For 14 crystals of two elements, the Fermi velocity and density of states near the Fermi level given below were calculated with LDA (VWN) using FLEUR. Before these calculations, the crystal structures had been relaxed with r2SCAN.

```
crystal     structure  mean Fermi velocity (×10⁵ m/s)  DOS within 0.2 eV of the Fermi level (states/eV per atom)
TiH2         fluorite                             1.9                                                        0.6
TiPd             Pmma                             2.9                                                        1.2
ThAu             Cmcm                             3.2                                                        1.1
MnCo          WC type                             3.2                                                        1.3
Cr3Re          P4/mmm                             3.5                                                        1.1
ThC         rock salt                             4.1                                                        0.5
Hg2C     antifluorite                             4.5                                                        0.4
ZrAg           P4/nmm                             4.7                                                        0.6
BeTe        NiAs type                             5.3                                                        0.2
Rh2Bi    antifluorite                             6.1                                                        0.5
LuAu        CsCl type                             7.1                                                        0.5
ThN         rock salt                             7.1                                                        0.5
PdSb        NiAs type                             7.6                                                        0.5
GaSb            I-4m2                            11.8                                                        0.4
```

GaSb has the highest Fermi velocity in the table, 11.8 ×10⁵ m/s, and TiH2 the lowest, 1.9 ×10⁵ m/s. A higher density of states near the Fermi level tends to go with a lower Fermi velocity in this table. For PdSb and BeTe, the density of states near the Fermi level is 0.5 states/eV per atom and 0.2 states/eV per atom, and the Fermi velocity is 7.6 ×10⁵ m/s and 5.3 ×10⁵ m/s. Here the crystal with the higher density of states near the Fermi level has the higher Fermi velocity, against the tendency. Another exception is LuAu compared with Hg2C. Although LuAu has the higher density of states near the Fermi level, 0.5 states/eV per atom against 0.4 states/eV per atom for Hg2C, it has a higher Fermi velocity: 7.1 ×10⁵ m/s against 4.5 ×10⁵ m/s.